## Fluorine interstitials: defect formation energy and maximum gap near the Fermi level

Below you'll find defect formation energy and maximum gap near the Fermi level for 11 fluorine interstitials. These are calculated values (PBE, run in VASP 6.6.1).

| crystal | crystal structure | defect | defect formation energy (eV) | max. gap near the Fermi level (eV) |
|---|---|---|---|---|
| Cd2HgSeS2 | P3m1 | F interstitial, cell of 25 atoms | -1.3 | 0.3 |
| Si | diamond | F interstitial, cell of 33 atoms | -1.4 | 0.4 |
| PbSe | rock salt | F interstitial, cell of 33 atoms | -1.7 | 0.5 |
| AlGaCu2S4 | P-3m1 | F interstitial, cell of 33 atoms | -1.8 | 0.8 |
| PbTe | rock salt | F interstitial, cell of 33 atoms | -1.9 | 0.9 |
| YSc4InN6 | C2 | F interstitial, cell of 37 atoms | 0.8 | 1.1 |
| Al5GaAs5P | Pm | F interstitial, cell of 25 atoms | -2.2 | 1.4 |
| Si3GeO8 | Cmmm | F interstitial, cell of 25 atoms | 4.3 | 1.9 |
| CaH2 | Pnma | F interstitial, cell of 25 atoms | -3.1 | 2.0 |
| ZnS | wurtzite | F interstitial, cell of 37 atoms | -0.6 | 2.2 |
| RbNaH2O2 | Pm | F interstitial, +1% biaxial strain in the (001) plane, cell of 37 atoms | -2.1 | 2.9 |

At the top end for maximum gap near the Fermi level is the F interstitial in RbNaH2O2 with 2.9 eV. At the bottom is the F interstitial in Cd2HgSeS2 with 0.3 eV. As far as this table goes, the maximum gap near the Fermi level doesn't follow the defect formation energy in any consistent way.

The defects are neutral, and their energies refer to atoms exchanged with the pure elements.